Summary of gap between filled and empty levels, change in volume per atom and distance to the site's neighbours in point defects in crystals that contain titanium

Here we give calculated gap between filled and empty levels, change in volume per atom and distance to the site's neighbours for 16 point defects in crystals that contain titanium. All values come from HSE06 runs in the unnamed code.

| crystal | crystal structure | defect | gap between filled and empty levels (eV) | change in volume (%) | mean distance to neighbours (Å) |
|---|---|---|---|---|---|
| Zr3TiO8 | P-43m | Hf-doped, cell of 48 atoms | 5.264 | 0.7 | 1.994 |
| TiZnO3 | R-3 | 25% Cd | 4.810 | 3.5 | 2.285 |
| BaTiO3 | R3m | Ca-doped, cell of 45 atoms | 4.057 | -1.4 | 2.795 |
| SrTiO3 | I4/mcm | Pb-doped, cell of 40 atoms | 3.504 | 2.8 | 2.093 |
| PbTiO3 | P2_1/m | Sn-doped, cell of 30 atoms | 3.471 | -1.1 | 2.419 |
| MgTi2O5 | Cmcm | Se-doped, cell of 48 atoms | 3.093 | 3.2 | 2.452 |
| Sr3Ti2O7 | I4/mmm | S-doped, cell of 48 atoms | 2.892 | 2.8 | 2.329 |
| TiO2 | I4_1/amd | 25% Pd | 2.746 | 0.8 | 1.971 |
| Ti3Pb2O8 | C2/m | Ga-doped, cell of 26 atoms | 1.515 | -1.7 | 1.843 |
| BaTiS4 | C2/c | Nb-doped, cell of 48 atoms | 1.270 | 0.4 | 2.487 |
| TiFe4Si3 | P4/mmm | Ge-doped, cell of 32 atoms | 1.068 | 0.8 | 2.392 |
| Sr2TiO4 | I4/mmm | W-doped, cell of 63 atoms | 0.599 | 0.7 | 1.956 |
| CaTiGeO5 | C2/c | Ga-doped, cell of 32 atoms | 0.081 | 1.2 | 1.836 |
| MgTiNi2Sb2 | I-42d | 25% Te | 0.000 | 0.5 | 2.817 |
| Ti4AlN3 | P6_3/mmc | 25% In | 0.000 | 1.3 | 2.969 |
| TiS2 | I4_1/amd | Sb-doped, cell of 24 atoms | 0.000 | 3.5 | 2.562 |

Compare Hf-doped Zr3TiO8 and TiO2 with 25% Pd. Their distances to the site's neighbours are close, 1.994 Å and 1.971 Å, yet their gaps between filled and empty levels are 5.264 eV and 2.746 eV. Within this set, distance to the site's neighbours and gap between filled and empty levels appear unrelated.